### Crystals of space group Fm-3m that contain chlorine: calculated band gaps

This table gives the band gaps of 13 crystals of space group Fm-3m that contain chlorine, as obtained from SCAN calculations carried out in VASP 6.6.1. All structures were taken from an earlier relaxation with PBEsol. Unlike the other columns, the mean atomic mass does not come from the calculations but simply from the formula.

| crystal | mean atomic mass (u) | band gap (eV) |
|---|---|---|
| Cs2TlBiCl6 | 89.2 | 2.11 |
| Rb2TlBiCl6 | 79.7 | 2.09 |
| Cs2GaAuCl6 | 74.5 | 0.00 |
| Cs2AgSbCl6 | 70.8 | 1.44 |
| K2TlBiCl6 | 70.4 | 2.06 |
| Cs2InAgCl6 | 70.1 | 1.34 |
| Li2TlBiCl6 | 64.0 | 1.93 |
| Cs2GaCuCl6 | 61.2 | 0.00 |
| HfNbCl6 | 60.5 | 0.00 |
| Rb2PdCl6 | 54.5 | 1.47 |
| ZrNbCl6 | 49.6 | 0.00 |
| TiNbCl6 | 44.2 | 0.00 |
| K2MoCl6 | 43.0 | 0.00 |

Looking down the table, one sees that the mean atomic mass mostly follows the band gap: crystals with a larger band gap usually have a higher mean atomic mass. A comparison of Rb2PdCl6 with Cs2GaAuCl6 runs against this tendency: Rb2PdCl6 has a larger band gap (1.47 eV against 0.00 eV), and yet its mean atomic mass, 54.5 u, is lower than the 74.5 u of Cs2GaAuCl6.